Here we turn to 13 crystals of space group C222. Their density, formation energy and mean nearest-neighbour distance, as calculated with SevenNet-l3i5+D3(BJ) in SevenNet, are listed in the table that follows.

| crystal | density (g/cm³) | formation energy (eV/atom) | mean nearest-neighbour distance (Å) |
|---|---|---|---|
| ZnBe2F6 | 2.43 | −2.898 | 1.592 |
| TiSi2O6 | 2.34 | −2.838 | 1.645 |
| Zn2BeF6 | 2.50 | −2.530 | 1.715 |
| ZrSi3O8 | 4.18 | −2.660 | 1.809 |
| ZrGe3O8 | 5.18 | −1.989 | 1.920 |
| ZrTi3O8 | 4.08 | −3.113 | 1.949 |
| ZrHfTi2O8 | 5.28 | −3.238 | 1.991 |
| Y3AlGa4N8 | 6.18 | −0.865 | 2.055 |
| Y3AlGa3InN8 | 6.41 | −0.834 | 2.077 |
| Y3AlGa2In2N8 | 6.52 | −0.764 | 2.165 |
| Y3AlGaIn3N8 | 6.74 | −0.756 | 2.215 |
| Y3AlIn4N8 | 6.95 | −0.748 | 2.238 |
| MgZnHgTe3 | 5.81 | −0.425 | 2.719 |

Of the crystals in the table, MgZnHgTe3 has the largest mean nearest-neighbour distance, 2.719 Å, and ZnBe2F6 the smallest, 1.592 Å. We can see a general tendency here: where the mean nearest-neighbour distance is larger, the density is mostly higher as well. The tendency does not hold for MgZnHgTe3 and Y3AlGa2In2N8. With a larger mean nearest-neighbour distance (2.719 Å against 2.165 Å), MgZnHgTe3 still has a lower density (5.81 g/cm³ against 6.52 g/cm³).